For this exercise we took 16 films that contain silicon and calculated their work function and mean nearest-neighbour distance with PBEsol, using GPAW 26.7.0. The results are in the table.

```
crystal,crystal structure,film,work function (eV),mean nearest-neighbour distance (Å)
TaWSi3Ge(010),Amm2,9.2 Å,4.341,2.581
TiNbSi4(010),Amm2,5.3 Å,4.603,2.489
HfCo2Si2(100),I4/mmm,5.5 Å,4.633,2.316
TaSiAs(100),P4/nmm,3.5 Å,4.850,2.468
ScNbSiGe(010),Pmc2_1,10.4 Å,4.160,2.560
Na2AlTlSi2(100),–,"8 Å, Tl at the surface",3.701,2.725
Ta3Si2Ge4(001),C222,20.0 Å,4.411,2.611
VNiSi(110),half-Heusler,5.7 Å,4.713,2.299
NbInSi2(11-20),R3m,3.4 Å,4.452,2.561
HfSi(10-10),NiAs type,12.8 Å,4.520,2.664
Mn2Co2SiGe(11-20),P-6m2,4.0 Å,4.698,2.427
Co2SiGe(100),P2_1,4.5 Å,4.623,2.322
SrSi2(110),I4_1/amd,7.8 Å,3.379,2.593
TiPtSi(010),Pnma,5.7 Å,4.671,2.445
HfSi2(100),Fddd,6.3 Å,3.897,2.556
Si2Ge3C(11-20),P3m1,5.6 Å,4.610,2.151
```

As a rule, a larger work function went along with a smaller mean nearest-neighbour distance in this table. The rule was a tendency, and it had exceptions. Not all crystals followed this. Compared with Si2Ge3C(11-20), TaSiAs(100) had a larger work function, 4.850 eV against 4.610 eV, and still a larger mean nearest-neighbour distance, 2.468 Å against 2.151 Å. Looking down the mean nearest-neighbour distance column, we found the largest value for Na2AlTlSi2(100) (2.725 Å) and the smallest for Si2Ge3C(11-20) (2.151 Å).